For 11 crystals that contain indium, the table gives the volume per atom and density as obtained from r2SCAN calculations carried out with VASP 6.6.1. The mean atomic mass in the table is not a result of the calculations but follows directly from the chemical formula.

\begin{tabular}{lrrr}
\hline
crystal & mean atomic mass (u) & volume per atom (Å³) & density (g/cm³) \\
\hline
Al5InN6 (R3) & 27.81 & 11.2 & 4.14 \\
Mg3In (P6\_3/mmc) & 46.93 & 22.1 & 3.53 \\
ZnIn2O4 (Pnma) & 51.29 & 12.9 & 6.59 \\
Ti3In (P6\_3/mmc) & 64.61 & 18.0 & 5.96 \\
AlIn3As2N2 (Cmm2) & 68.66 & 19.7 & 5.77 \\
In4NiCu7 (P-3m1) & 80.23 & 14.6 & 9.13 \\
GaIn4As5 (Imm2) & 90.36 & 27.3 & 5.50 \\
NaIn3 (Cu3Au type) & 91.86 & 25.1 & 6.09 \\
K3NaIn4Te8 (P422) & 101.27 & 34.4 & 4.89 \\
GaIn3Sb3P (Pmm2) & 101.30 & 31.1 & 5.42 \\
In2Te (CdI2 type) & 119.08 & 31.2 & 6.33 \\
\hline
\end{tabular}

Of the crystals listed, K3NaIn4Te8 has the largest volume per atom, 34.4 Å³, and Al5InN6 the smallest, 11.2 Å³. On the whole, the volume per atom is larger where the mean atomic mass is higher. An exception is found in In4NiCu7 and Mg3In, where the crystal with the higher mean atomic mass, In4NiCu7 (80.23 u against 46.93 u), has the smaller volume per atom, 14.6 Å³ against 22.1 Å³.